## Calculated bulk modulus, mean nearest-neighbour distance and formation energy of crystals that contain boron

For 19 crystals that contain boron, the bulk modulus, mean nearest-neighbour distance and formation energy were calculated with SevenNet-l3i5 in SevenNet 0.13.0 and are given in the table.

| crystal | structure | bulk modulus (GPa) | mean nearest-neighbour distance (Å) | formation energy (eV/atom) |
|---|---|---|---|---|
| LuGaB4 | Cmmm | 181 | 1.9729 | -0.337 |
| MnCoB2 | Pmn2_1 | 270 | 1.9694 | -0.431 |
| InB4Sb5 | Cm | 64 | 2.3305 | 0.396 |
| Mn2FeCoB4 | Pm | 232 | 1.9641 | -0.453 |
| Al3BSb2As2 | Pmm2 | 61 | 2.4426 | -0.080 |
| CrCoB2 | Pmn2_1 | 249 | 1.9631 | -0.457 |
| B6PN5 | Cm | 308 | 1.5892 | -0.839 |
| TiV3Mn4B4 | Amm2 | 261 | 2.1531 | -0.527 |
| Mn2GaB2 | Cmmm | 260 | 2.0218 | -0.397 |
| Ru3OsB8 | Amm2 | 258 | 1.9462 | -0.280 |
| FeCoNi2B4 | Pm | 262 | 1.9561 | -0.323 |
| Mg6Si2B | P-62m | 61 | 2.6138 | 0.066 |
| AlRe2B2 | Cmmm | 179 | 2.1419 | -0.226 |
| Hf2AlB2 | Cmmm | 190 | 2.2416 | -0.765 |
| Fe7NiB4 | Amm2 | 222 | 2.1141 | -0.340 |
| NbReB | Fmmm | 315 | 2.4011 | -0.433 |
| Cr3B2 | P4/mbm | 300 | 2.0608 | -0.514 |
| Fe2WB3 | Cmcm | 249 | 1.9841 | -0.376 |
| AlBBiAs | P3m1 | 51 | 2.3019 | 0.269 |

The tendency is clear but not strict: a higher bulk modulus usually means a lower formation energy. FeCoNi2B4 and Hf2AlB2 do not fit. The bulk modulus is higher for FeCoNi2B4 (262 GPa against 190 GPa), while the formation energy of FeCoNi2B4 is higher (-0.323 eV/atom against -0.765 eV/atom). The 4 crystals that contain aluminium have a mean bulk modulus of 120 GPa, the others one of 233 GPa.